Calculated formation energy and volume per atom of crystals of four elements

Below, 11 crystals of four elements are listed together with their formation energy and volume per atom, which were obtained from LDA calculations in VASP. The mean atomic mass in the table is not a result of the calculations but follows from the formula.

```
crystal      structure  mean atomic mass (u)  formation energy (eV/atom)  volume per atom (Å³)
AlGaNi12Si2     I4/mmm                 53.57                      -0.478                  10.4
SrCaHf2O6       P4/mmm                 58.07                      -3.706                  13.3
Ga5InBi3As3       P3m1                109.60                      -0.043                  27.2
Al4InSbAs4        Imm2                 64.42                      -0.328                  24.6
Al8Ni6CuPt        Pmmm                 51.66                      -0.689                  11.9
Li2TaVN4          C2/m                 37.73                      -1.192                   9.2
Cu3Ag2AuSn2         Pm                105.10                       0.004                  15.6
Co2Pt2Si3Ge         Pm                 83.11                      -0.672                  13.2
ZrCo6Si2Ge4      P-6m2                 60.89                      -0.554                  12.1
ZrTiTa2Si2        Amm2                 92.86                      -0.285                  16.2
Al6AsP2N3         P31m                 28.40                      -0.768                  15.0
```

- The lowest formation energy was calculated for SrCaHf2O6 and the highest for Cu3Ag2AuSn2, with values of -3.706 eV/atom and 0.004 eV/atom respectively.
- Where the mean atomic mass is higher, the formation energy is mostly higher too.
- Against the trend, a higher mean atomic mass is found for SrCaHf2O6 than for Al8Ni6CuPt (58.07 u and 51.66 u), whereas the formation energy of SrCaHf2O6 is lower: -3.706 eV/atom, compared with -0.689 eV/atom.

Volumes obtained with LDA are usually slightly smaller than measured ones, so that densities come out slightly too high.